Using r2SCAN in VASP 6.6.1, we computed the density of states near the Fermi level and outward shift of the neighbours of 9 point defects in crystals that contain silicon. The table summarizes what came out.

| crystal | crystal structure | defect | DOS within 0.4 eV of the Fermi level (states/eV per atom) | mean outward shift of neighbours (Å) |
|---|---|---|---|---|
| WSiC2 | P3m1 | Si-on-C antisite (next to 4 Si), cell of 32 atoms | 0.29 | 0.300 |
| Si3GeSnC3 | P3m1 | Si vacancy (next to 4 C), cell of 31 atoms | 0.16 | 0.235 |
| Ti3TaSi4 | Pmmm | Si-on-Ti antisite (site 2 of 3), cell of 32 atoms | 0.51 | 0.039 |
| PdSi | Pnma | Si vacancy, cell of 31 atoms | 0.24 | 0.010 |
| TiPd5Si | P4/mmm | Ti-on-Pd antisite (12-fold site), cell of 28 atoms | 0.46 | 0.006 |
| HfTi7Si8 | Fmmm | Si vacancy (site 2 of 2), cell of 31 atoms | 0.62 | -0.017 |
| Pd2Pt2SiGe | Pmmm | Pt vacancy, cell of 23 atoms | 0.33 | -0.029 |
| HfTiSi4 | F222 | Ti-on-Hf antisite, cell of 36 atoms | 0.33 | -0.050 |
| Si2Sn | P3m1 | Sn vacancy (site 1 of 4), cell of 35 atoms | 0.20 | -0.705 |

The highest density of states near the Fermi level in the table belongs to the Si vacancy in HfTi7Si8, and the lowest density of states near the Fermi level belongs to the Si vacancy in Si3GeSnC3. The outward shift of the neighbours and the density of states near the Fermi level of these crystals do not follow each other in any clear way. Averaged over the 4 crystals that contain titanium, the density of states near the Fermi level is 0.48 states/eV per atom, compared with 0.24 states/eV per atom for the remaining crystals.